### Calculated Debye temperature, maximum zone-centre phonon frequency without LO shift and elastic constant C11 for crystals that contain tungsten

Listed here are 11 crystals that contain tungsten together with their Debye temperature, maximum zone-centre phonon frequency without LO shift and elastic constant C11. The values were computed with PET-OMat-S in UPET 0.3.1. The column for mean atomic mass is obtained from the formula of each crystal and not from the calculations.

<table>
<tr><th>crystal</th><th>structure</th><th>mean atomic mass (u)</th><th>elastic Debye temperature (K)</th><th>max. phonon at Γ, no LO shift (cm⁻¹)</th><th>C11 (GPa)</th></tr>
<tr><td>Rb2WCl6</td><td>Fm-3m</td><td>63.1</td><td>129</td><td>329</td><td>16</td></tr>
<tr><td>NiW</td><td>P4/mmm</td><td>121.3</td><td>343</td><td>218</td><td>414</td></tr>
<tr><td>TiNi2W</td><td>P4/mmm</td><td>87.3</td><td>358</td><td>238</td><td>315</td></tr>
<tr><td>TiIrWMo</td><td>F-43m</td><td>130.0</td><td>359</td><td>238</td><td>380</td></tr>
<tr><td>TiWN</td><td>P3m1</td><td>81.9</td><td>457</td><td>563</td><td>408</td></tr>
<tr><td>Co3W</td><td>Cu3Au type</td><td>90.2</td><td>462</td><td>252</td><td>375</td></tr>
<tr><td>W5MoN6</td><td>P-6m2</td><td>91.6</td><td>464</td><td>470</td><td>609</td></tr>
<tr><td>TiCo6W</td><td>P-6m2</td><td>73.2</td><td>484</td><td>287</td><td>388</td></tr>
<tr><td>Ta2WC3</td><td>P-3m1</td><td>97.0</td><td>507</td><td>640</td><td>554</td></tr>
<tr><td>V6WN7</td><td>R-3</td><td>42.0</td><td>584</td><td>701</td><td>425</td></tr>
<tr><td>NbW2CN2</td><td>P-6m2</td><td>83.4</td><td>621</td><td>641</td><td>644</td></tr>
</table>

The data show that a higher Debye temperature is usually found alongside a higher maximum zone-centre phonon frequency without LO shift. Compared with TiIrWMo, Rb2WCl6 has a higher maximum zone-centre phonon frequency without LO shift, 329 cm⁻¹ against 238 cm⁻¹. Its Debye temperature, however, is lower: 129 K against 359 K.